# Overview of point defects in crystals that contain oxygen with calculated gap between filled and empty levels and maximum atomic spin moment

The table lists the gap between filled and empty levels and maximum atomic spin moment of 11 point defects in crystals that contain oxygen, calculated with PBEsol in VASP 6.6.1. A relaxation with PBE precedes these calculations and supplies the crystal structures.

```
crystal    crystal structure                                      defect  gap between filled and empty levels (eV)  max. spin moment of an atom (μB)
YTaO4                   P2/c                                     12.5% N                                      0.03                             0.428
BaTiO3                  Amm2                   P-doped, cell of 30 atoms                                      0.64                             0.321
HfO2                  P2_1/c                  La-doped, cell of 24 atoms                                      0.00                             0.332
BiFeO3                   R3c         Fe-on-Bi antisite, cell of 30 atoms                                      0.60                             3.868
TiO2                  P3_121                Ti vacancy, cell of 26 atoms                                      0.25                             0.379
ZrHfSi2O8              I-4m2  Si vacancy (site 1 of 2), cell of 35 atoms                                      0.00                             0.697
LiInSnO4              Pmc2_1                Li vacancy, cell of 27 atoms                                      0.00                             0.413
LiNbO3                   R3c         Nb-on-Li antisite, cell of 40 atoms                                      0.04                             0.772
TiGeO4                  Cmmm                   V-doped, cell of 24 atoms                                      0.08                             0.813
ZrO2                P4_2/nmc                  Sb-doped, cell of 24 atoms                                      0.21                             0.231
TiSiO4                    C2                                     4.17% F                                      0.00                             0.157
```

Sorting by maximum atomic spin moment leaves the gap between filled and empty levels without a recognizable pattern.